**Calculated Fermi velocity, formation energy and volume per atom of crystals of space group P-3m1**

The table below lists the Fermi velocity, formation energy and volume per atom of 8 crystals of space group P-3m1, calculated with PBE in Quantum ESPRESSO 7.5.

| crystal | mean Fermi velocity (×10⁵ m/s) | formation energy (eV/atom) | volume per atom (Å³) |
|---|---|---|---|
| ZrAlN2 | 6.90 | -1.1332 | 10.633 |
| VMoN2 | 4.81 | -0.7744 | 9.365 |
| VWN2 | 4.83 | -0.6659 | 9.479 |
| Al2Co | 4.75 | -0.1974 | 13.664 |
| LiAg2 | 10.93 | -0.1281 | 16.944 |
| Al3Co | 4.30 | -0.1269 | 14.344 |
| MnZnTe2 | 4.04 | -0.1152 | 24.308 |
| Al2Cu | 10.12 | -0.1061 | 14.723 |

The largest volume per atom belongs to MnZnTe2, at 24.308 Å³. The smallest belongs to VMoN2, at 9.365 Å³. The volume per atom and the formation energy broadly follow each other in this table: where one is larger, the other is mostly higher. An example that does not fit is ZrAlN2, whose volume per atom (10.633 Å³) is larger than that of VMoN2 (9.365 Å³), although its formation energy (-1.1332 eV/atom) is lower than that of VMoN2 (-0.7744 eV/atom).